## Worked example: layer spacing, mean nearest-neighbour distance and interlayer binding energy of sheets that contain tellurium

For 16 sheets that contain tellurium, the layer spacing, mean nearest-neighbour distance and interlayer binding energy are given in the following table. The values were obtained from calculations with PET-MAD-S 1.6+D3(BJ) in UPET.

| crystal | form | layer spacing (Å) | mean nearest-neighbour distance (Å) | binding energy of the two layers (J/m²) |
|---|---|---|---|---|
| Ga2TeSe | turned 180°, Se over a hollow | 8.199 | 2.4978 | 0.28 |
| MoTeSe | parallel, Se over Te | 7.285 | 2.5997 | 0.29 |
| WTeSe | parallel, Te over a hollow | 6.862 | 2.6026 | 0.42 |
| GaInTe2 | parallel, Te over Ga | 8.693 | 2.6847 | 0.27 |
| As2Te2S | turned 180°, Te over S | 9.806 | 2.7575 | 0.34 |
| SbAsTeSe2 | parallel, Se over As | 9.746 | 2.7710 | 0.34 |
| Sc2Te2Se | parallel, Te over Sc | 9.935 | 2.7835 | 0.32 |
| ScSbTeSe2 | parallel, Te over a deeper Se | 9.686 | 2.8061 | 0.44 |
| InTe | turned 180°, Te over Te | 9.716 | 2.8131 | 0.16 |
| BiSbTeSe2 | parallel, Se over Te | 9.857 | 2.8928 | 0.35 |
| Sb2TeSe2 | turned 180°, Se over Sb | 9.934 | 2.9020 | 0.35 |
| ScSbTe3 | turned 180°, Te over Sb | 10.356 | 2.9297 | 0.39 |
| BiSbTe2Se | parallel, Te over Se | 10.195 | 3.0098 | 0.34 |
| Bi2Te2S | parallel, Te over Te | 11.086 | 3.0126 | 0.18 |
| Bi2Te2Se | parallel, Te over Te | 11.242 | 3.0489 | 0.18 |
| BiSbTe3 | turned 180°, Te over a deeper Te | 10.634 | 3.0509 | 0.31 |

When the crystals are compared in pairs, the one with the larger layer spacing usually also has the larger mean nearest-neighbour distance. Not all crystals follow the trend, as As2Te2S and ScSbTeSe2 show. The layer spacing is larger for As2Te2S (9.806 Å versus 9.686 Å), but the mean nearest-neighbour distance of As2Te2S, 2.7575 Å, is smaller than that of ScSbTeSe2, 2.8061 Å. The table can be split into the 5 crystals that contain bismuth and the rest. The mean layer spacing is 10.603 Å for the first group and 9.111 Å for the second. The smallest layer spacing in this set, 6.862 Å, belongs to WTeSe, and the largest layer spacing, 11.242 Å, belongs to Bi2Te2Se.